All 15 crystals that contain nickel in the table were calculated in MACE with MACE-MPA-0, and the density, elastic constant C11, minimum optical phonon frequency and elastic constant C13 given are the resulting values.

| crystal | structure | density (g/cm³) | C11 (GPa) | min. optical phonon at Γ (cm⁻¹) | C13 (GPa) |
|---|---|---|---|---|---|
| Ta2Ni3Ru2Si8 | R3m | 7.1 | 194.41 | 35.01 | 161 |
| NdNiAuSi3 | P-6m2 | 7.8 | 66.93 | -70.09 | 86 |
| MnNi3Pt3Ru | P4mm | 14.0 | 325.07 | 88.14 | 180 |
| NiAuPdSn | P3m1 | 10.5 | 104.33 | 74.54 | 66 |
| BaNi2AsP | P4mm | 6.2 | 154.29 | 94.68 | 62 |
| FeCoNi9Pt | P4mm | 10.1 | 301.08 | 92.24 | 173 |
| Al4NiCu2 | R3m | 4.9 | 158.71 | 63.62 | 74 |
| Ti2NiRh | P4/mmm | 7.5 | 172.95 | 67.69 | 154 |
| NiRu2 | P-3m1 | 11.0 | 507.96 | 101.53 | 120 |
| CoNi2PtMo4 | P4/mmm | 11.5 | 330.32 | 86.24 | 197 |
| NiCu2Ir | P3m1 | 12.5 | 328.98 | 34.74 | 113 |
| Al5NiCuPt2 | P3m1 | 7.2 | 141.61 | 35.70 | 92 |
| Fe9Ni2Pt | P4/mmm | 9.2 | 307.63 | 101.12 | 183 |
| Al5Ni4Cu | P-6m2 | 5.7 | 177.15 | 61.17 | 95 |
| HfAlNi6 | P4/mmm | 9.5 | 270.29 | 118.12 | 135 |

- Broadly speaking, crystals whose elastic constant C13 is higher mostly have a higher elastic constant C11 too.
- This does not hold for Ta2Ni3Ru2Si8 and NiCu2Ir. The elastic constant C13 of Ta2Ni3Ru2Si8 is higher (161 GPa against 113 GPa), but its elastic constant C11 of 194.41 GPa is lower than the 328.98 GPa of NiCu2Ir.
- The 3 crystals that contain ruthenium have a mean elastic constant C11 of 342.48 GPa, compared with 209.52 GPa for the rest.
- In this set, NdNiAuSi3 has the lowest elastic constant C11, at 66.93 GPa, and NiRu2 the highest elastic constant C11, at 507.96 GPa.

In the table below, any negative phonon frequency should be read as an imaginary one. Such a mode shows that the structure is not stable as it stands.